The table reports electron affinity, minimum direct gap and ionisation energy for 13 films with (11-20) faces. These values were not measured but calculated, with PBEsol+D3(BJ) in GPAW 26.7.0. The crystal structures had previously been relaxed with r2SCAN.

```
crystal           crystal structure    film  electron affinity (eV)  minimum direct gap (eV)  ionisation energy (eV)
MgHg2S3(11-20)                 P3m1   4.1 Å                    4.04                    1.935                     6.0
Al2GaAs2P(11-20)               P3m1   4.0 Å                    3.75                    2.028                     5.7
Al2InP3(11-20)                 P3m1   8.0 Å                    4.10                    1.545                     5.5
MgHg2Te2S(11-20)               P3m1   8.9 Å                    4.30                    1.136                     5.4
GaInSbP(11-20)                 P3m1   4.2 Å                    3.90                    1.474                     5.3
InAs(11-20)                wurtzite   6.4 Å                    4.22                    1.179                     5.3
Cs3BrCl2(11-20)               P-3m1   9.9 Å                    1.33                    3.924                     5.3
Ga2AsP(11-20)                   R3m   5.9 Å                    4.88                    0.526                     5.2
AlBN2(11-20)                   P3m1   5.7 Å                    2.71                    2.432                     5.1
Ga2AsN(11-20)                  P3m1   7.1 Å                    4.39                    0.660                     5.0
Al2SbAs(11-20)                  R3m  10.5 Å                    4.49                    1.024                     5.0
GePb2C(11-20)                   R3m   4.0 Å                    3.99                    0.530                     4.5
InBP2(11-20)                    R3m   5.4 Å                    4.02                    0.413                     4.2
```

Values of the ionisation energy range from 4.2 eV for InBP2(11-20) to 6.0 eV for MgHg2S3(11-20). In most cases, the ionisation energy is higher where the minimum direct gap is larger. Counter to the trend, AlBN2(11-20) shows an ionisation energy of 5.1 eV, which is lower than the 5.4 eV found for MgHg2Te2S(11-20), even though AlBN2(11-20) has the larger minimum direct gap (2.432 eV against 1.136 eV).